# The effective hole mass, formation energy and lattice parameter a of crystals of space group Pm-3m that contain oxygen

The following table holds results for 7 crystals of space group Pm-3m that contain oxygen, namely their effective hole mass, formation energy and lattice parameter a. These were computed with PBEsol in the unnamed plane-wave code.

```json
[
  {"crystal": "Ce3ZrO8", "hole mass (mₑ)": 2.29, "formation energy (eV/atom)": -3.465, "a (Å)": 5.3163},
  {"crystal": "CeZr3O8", "hole mass (mₑ)": 1.52, "formation energy (eV/atom)": -3.450, "a (Å)": 5.1488},
  {"crystal": "Sr3CaO4", "hole mass (mₑ)": 0.85, "formation energy (eV/atom)": -2.835, "a (Å)": 5.0467},
  {"crystal": "BaSr3O4", "hole mass (mₑ)": 0.84, "formation energy (eV/atom)": -2.719, "a (Å)": 5.2304},
  {"crystal": "Ca3VO4", "hole mass (mₑ)": 3.33, "formation energy (eV/atom)": -2.617, "a (Å)": 4.6279},
  {"crystal": "Sr3PbO4", "hole mass (mₑ)": 0.16, "formation energy (eV/atom)": -2.381, "a (Å)": 5.1335},
  {"crystal": "Sr3VO4", "hole mass (mₑ)": 3.86, "formation energy (eV/atom)": -2.298, "a (Å)": 4.9364}
]
```

The formation energy ranges from -3.465 eV/atom for Ce3ZrO8 to -2.298 eV/atom for Sr3VO4. The formation energy mostly runs against the lattice parameter a, so that a larger lattice parameter a tends to come with a lower formation energy. One exception is BaSr3O4 compared with CeZr3O8: its lattice parameter a is larger, 5.2304 Å against 5.1488 Å, but its formation energy of -2.719 eV/atom is higher than the -3.450 eV/atom of CeZr3O8.